Crystals that contain hydrogen and their formation energy, mean nearest-neighbour distance and band gap

The formation energy, mean nearest-neighbour distance and band gap of 10 crystals that contain hydrogen were computed with r2SCAN+rVV10 in the unnamed plane-wave code. The table collects the results.

| crystal | formation energy (eV/atom) | mean nearest-neighbour distance (Å) | band gap (eV) |
|---|---|---|---|
| ThCo2H2 (P6/mmm) | -0.1686 | 1.934 | 0.00 |
| ThV2H2 (P6/mmm) | 0.0336 | 2.052 | 0.00 |
| CoAuH4O4 (P-1) | -0.8670 | 1.175 | 0.00 |
| CaH2 (fluorite) | -0.6622 | 2.337 | 0.47 |
| PbH22C16Br6N2F2 (P-1) | -0.3494 | 1.333 | 1.29 |
| Te3H8C16 (P2_12_12_1) | 0.1899 | 1.283 | 2.13 |
| H8Se3C16 (P2_12_12_1) | 0.1139 | 1.260 | 2.67 |
| H8C16O3 (P2_12_12_1) | -0.0937 | 1.196 | 3.05 |
| MgCdH4O4 (C2/m) | -1.5333 | 1.206 | 3.07 |
| ZnH6C2 (P2_1/c) | -0.0734 | 1.187 | 4.64 |

At 0.1899 eV/atom, the formation energy of Te3H8C16 is the highest in the set. The formation energy of MgCdH4O4 is the lowest, at -1.5333 eV/atom. The mean nearest-neighbour distance and the formation energy show no clear relation in this table. MgCdH4O4 and ZnH6C2 have nearly the same mean nearest-neighbour distance, 1.206 Å and 1.187 Å. Their formation energies differ clearly, -1.5333 eV/atom against -0.0734 eV/atom.